The table below lists the degree of spin polarisation near the Fermi level, mean nearest-neighbour distance and density of 6 crystals of three elements, all of which I calculated with LDA in VASP.

```
crystal           structure  degree of spin polarisation (%)  mean nearest-neighbour distance (Å)  density (g/cm³)
FePd6Sb              P4/mmm                               43                                2.694             11.6
Co3Ag3Sn2               R3m                               49                                2.532              9.6
CoNiGe2              P4/mmm                               18                                2.481              9.2
AlCo2Ag              P4/mmm                               70                                2.563              8.6
BaFeO3     cubic perovskite                               29                                2.093              6.9
ZrCr4N5              I4/mmm                               27                                1.956              6.8
```

No crystal here exceeds the density of FePd6Sb, which is 11.6 g/cm³, and none falls below that of ZrCr4N5, which is 6.8 g/cm³. Where one crystal has a larger mean nearest-neighbour distance than another, its density is usually higher too. The tendency does not hold for AlCo2Ag and Co3Ag3Sn2: with 2.563 Å the mean nearest-neighbour distance of AlCo2Ag is larger than the 2.532 Å of Co3Ag3Sn2, while the density of AlCo2Ag, 8.6 g/cm³, is lower than that of Co3Ag3Sn2, 9.6 g/cm³.